Below are the maximum atomic spin moment and maximum gap near the Fermi level of 12 indium vacancies. All values were calculated with PBEsol in VASP 6.6.1. The structures had been relaxed beforehand with PBE.

```
crystal    crystal structure                                             defect  max. spin moment of an atom (μB)  max. gap near the Fermi level (eV)
InAlN2                Pmc2_1                       In vacancy, cell of 31 atoms                             0.431                                0.72
In4AsPO10                 P1         In vacancy (site 4 of 4), cell of 31 atoms                             0.158                                0.83
LiInSnO4              Pmc2_1                       In vacancy, cell of 27 atoms                             0.513                                1.25
In2O3                   R-3c                       In vacancy, cell of 29 atoms                             0.486                                0.78
YSc2In3N6                 Cm         In vacancy (site 2 of 3), cell of 23 atoms                             0.142                                1.38
AlIn3O6                   R3         In vacancy (site 3 of 3), cell of 39 atoms                             0.356                                1.55
Al2InN3                   Cm         In vacancy (site 2 of 2), cell of 35 atoms                             0.424                                1.10
LiInSe2               Pna2_1                       In vacancy, cell of 31 atoms                             0.250                                1.24
InHO2                 Pmn2_1                       In vacancy, cell of 31 atoms                             0.558                                1.74
Al3InO6                   R3                       In vacancy, cell of 39 atoms                             0.421                                3.33
AlInO3                   R3c                       In vacancy, cell of 39 atoms                             0.393                                2.11
GaInTe2                    –  In vacancy (site 2 of 2), sheet, cell of 35 atoms                             0.143                                0.97
```

The In vacancy in Al3InO6 had the largest maximum gap near the Fermi level, 3.33 eV, and the In vacancy in InAlN2 the smallest, 0.72 eV. The values showed no evident connection between maximum gap near the Fermi level and maximum atomic spin moment. The In vacancy in LiInSnO4 (1.25 eV) and the In vacancy in LiInSe2 (1.24 eV) were close in maximum gap near the Fermi level but far apart in maximum atomic spin moment, at 0.513 μB and 0.250 μB.